Listed are 7 crystals of two elements together with their densities of states near the Fermi level. The values were calculated in FLEUR with LDA (VWN). All structures used here were previously relaxed with r2SCAN. The mean atomic mass in the table is not a result of the calculations but follows directly from the chemical formula.

| crystal | structure | mean atomic mass (u) | DOS within 0.2 eV of the Fermi level (states/eV per atom) |
|---|---|---|---|
| GaAs | rock salt | 72 | 0.5 |
| LiZr | P4/nmm | 49 | 0.8 |
| Hf2Ir | I4/mcm | 183 | 0.9 |
| Zr2Ir | I4/mcm | 125 | 1.1 |
| Hf2Ta3 | C2/m | 180 | 1.3 |
| Ti2Ir | I4/mcm | 96 | 1.3 |
| Ti3Co4 | I4/mmm | 54 | 1.4 |

For this set of crystals, knowing the mean atomic mass gives little indication of the density of states near the Fermi level.